Computed surface energy, electron affinity and band gap of films that contain nitrogen

We calculated the surface energy, electron affinity and band gap of 17 films that contain nitrogen. The method was HSE06, and the program was VASP. The results are in the table.

| crystal | crystal structure | film | surface energy (J/m²) | electron affinity (eV) | band gap (eV) |
|---|---|---|---|---|---|
| AlBN2(11-20) | R3m | 5.7 Å | 0.803 | 2.1 | 3.925 |
| Ca2PN3(001) | Cmce | 16.8 Å | 1.181 | 1.2 | 3.497 |
| SrN6(010) | Fddd | 8.6 Å | 0.317 | 1.5 | 4.809 |
| AlBPN(11-20) | P3m1 | 9.5 Å | 1.377 | 3.1 | 2.415 |
| CdCN2(11-20) | R-3m | 15.9 Å | 0.453 | 2.2 | 3.338 |
| SiGeN2O(010) | Cc | 8.5 Å | 1.985 | 3.5 | 3.856 |
| ScGaN2(10-10) | R-3m | 3.6 Å | 1.823 | 3.0 | 1.716 |
| Hf2CN4(10-11) | P-3m1 | 14.2 Å | 0.987 | 2.5 | 3.696 |
| SiN2(110) | Pa-3 | 6.3 Å | 4.710 | 4.5 | 1.801 |
| La2SeNF(110) | C2/m | 11.4 Å | 0.824 | 2.1 | 2.980 |
| Ba2ZnAsN(010) | P2_1/m | 8.3 Å | 0.725 | 1.9 | 1.343 |
| HC2N3(110) | Cmc2_1 | 7.7 Å | 0.388 | 3.0 | 4.488 |
| GeN2(001) | Pa-3 | 11.7 Å | 1.839 | 3.1 | 2.453 |
| InAlN2(100) | Pna2_1 | 8.6 Å | 1.766 | 3.8 | 2.148 |
| Sr2NF(001) | Fd-3m | 13.2 Å | 0.493 | 1.3 | 1.678 |
| GaBN2(11-20) | P3m1 | 4.3 Å | 1.061 | 3.1 | 2.772 |
| CdGeN2(010) | Pna2_1 | 13.7 Å | 1.560 | 4.2 | 2.170 |

We saw a tendency in the table. Where the surface energy was higher, the electron affinity was mostly larger too. An exception appeared with Ca2PN3(001). Its surface energy of 1.181 J/m² exceeded the 0.388 J/m² of HC2N3(110). Its electron affinity of 1.2 eV was nonetheless smaller than that of HC2N3(110), which was 3.0 eV. SiN2(110) had the largest electron affinity in the table, 4.5 eV. Ca2PN3(001) had the smallest, 1.2 eV. The 3 crystals that contain germanium had a mean electron affinity of 3.6 eV. The others averaged 2.5 eV.